Table below has 10 crystals of space group P6_3/mmc. Columns: minimum direct gap and volume per atom. All values calculated with r2SCAN+D3(BJ) in GPAW.

```
crystal  minimum direct gap (eV)  volume per atom (Å³)
HBr                        1.460                17.351
Ge                         0.301                22.567
LiBeSb                     1.855                19.031
WSe2                       1.613                20.468
SnS2                       0.584                22.623
LiBeAs                     2.302                15.232
GaTe                       1.189                30.272
MoSe2                      1.485                20.401
SiC                        2.023                16.267
LiBeBi                     1.704                20.608
```

- GaTe has the largest volume per atom in the table, 30.272 Å³. LiBeAs has the smallest, 15.232 Å³.
- Crystals with a larger minimum direct gap mostly have a smaller volume per atom. Not without exceptions.
- Compare LiBeBi and HBr. LiBeBi has the larger minimum direct gap, 1.704 eV against 1.460 eV. But its volume per atom is larger, 20.608 Å³ against 17.351 Å³.
- Another exception: GaTe against Ge. The minimum direct gap of GaTe is larger, 1.189 eV against 0.301 eV. Its volume per atom is still larger, 30.272 Å³ against 22.567 Å³.
- Series with one element swapped down its group: LiBeAs 15.232 Å³, LiBeSb 19.031 Å³, LiBeBi 20.608 Å³. Each step raises volume per atom.